This table covers 9 films with (0001) faces. For each, the density of states near the Fermi level, mean nearest-neighbour distance, work function and surface energy were computed with PBEsol. VASP was used.

```
crystal       crystal structure    film  DOS within 0.2 eV of the Fermi level (states/eV per atom)  mean nearest-neighbour distance (Å)  work function (eV)  surface energy (J/m²)
TiCoO3(0001)                R-3   9.2 Å                                                      0.695                               1.8785               4.862                  0.912
NbSi2(0001)              P6_422  17.5 Å                                                      0.602                               2.5663               4.078                  2.531
Ru(0001)                    hcp  10.6 Å                                                      1.136                               2.5848               5.075                  3.077
Pd(0001)               P6_3/mmc  15.8 Å                                                      2.234                               2.7333               5.394                  1.628
Ag(0001)                   R-3m  21.0 Å                                                      0.301                               2.8557               4.561                  0.991
Li(0001)                   R-3m  22.3 Å                                                      0.509                               3.0094               3.303                  0.552
Mg(0001)                    hcp  20.6 Å                                                      0.430                               3.1643               3.728                  0.635
In(0001)               P6_3/mmc   5.4 Å                                                      0.667                               3.3024               4.091                  0.440
Pb(0001)                    hcp  17.5 Å                                                      0.506                               3.4152               3.850                  0.353
```

The surface energy ranges from 0.353 J/m² for Pb(0001) to 3.077 J/m² for Ru(0001). On the whole, the mean nearest-neighbour distance is smaller in crystals whose surface energy is higher. The trend is not without exceptions. Ru(0001) is an exception. Its surface energy is higher than that of TiCoO3(0001) (3.077 J/m² against 0.912 J/m²). Yet its mean nearest-neighbour distance, 2.5848 Å, is larger than that of TiCoO3(0001), 1.8785 Å.